# Calculated band gaps of crystals of space group C2/m

For 9 crystals of space group C2/m, the table gives the band gaps as calculated with PBE+D3(BJ) in CP2K. The mean atomic mass is not a result of the calculations but follows directly from the formula.

```
crystal    mean atomic mass (u)  band gap (eV)
Li2MgGeO4                    22           3.27
LiGaCl4                      36           3.19
Sn3Se2S4                     71           0.61
Sn2Se3S                      84           0.45
InSbSe3                      95           0.00
SrPbI2Br2                   118           2.74
BiSbTe3                     143           0.00
Bi4Sb2Te9                   149           0.00
BiI                         168           0.60
```

The mean atomic mass and the band gap mostly move in opposite directions: crystals with a higher mean atomic mass usually show a smaller band gap. The tendency does not hold for BiI and InSbSe3. Although BiI has a higher mean atomic mass (168 u, compared with 95 u), its band gap is larger: 0.60 eV against 0.00 eV. Taking the 3 crystals that contain antimony as a group, their mean band gap is 0.00 eV, against 1.81 eV for all others.